The 12 crystals of three elements in the table were treated with HSE03 in the unnamed code, and their minimum direct gaps are given as calculated. Before these calculations, each structure was relaxed with PBE+D3(BJ). The mean atomic mass is listed for reference. It was not computed. It is fixed by the formula.

```
crystal          mean atomic mass (u)  minimum direct gap (eV)
Al2SeS2 (P-3m1)                  39.4                      1.2
Sc2SeS2 (P-3m1)                  46.6                      2.1
NbSbC2 (R3m)                     59.7                      1.6
WMo3S8 (Cm)                      60.7                      1.9
Y2SeS2 (P-3m1)                   64.2                      2.5
MoSeS (P3m1)                     69.0                      1.1
TaSbC2 (R3m)                     81.7                      1.9
InCuBr4 (P2/m)                   83.0                      1.5
GaTlS2 (P-6m2)                   84.6                      0.9
ZnSnSe2 (R3m)                    85.5                      0.7
Ir2Br3Cl3 (Pm)                   91.3                      2.3
Bi4S3O3 (C2)                     98.0                      1.8
```

In this set, Y2SeS2 has the largest minimum direct gap: 2.5 eV. ZnSnSe2 lies at the other end, with 0.7 eV. Now compare minimum direct gap and mean atomic mass. In this table there is no clear relation between them.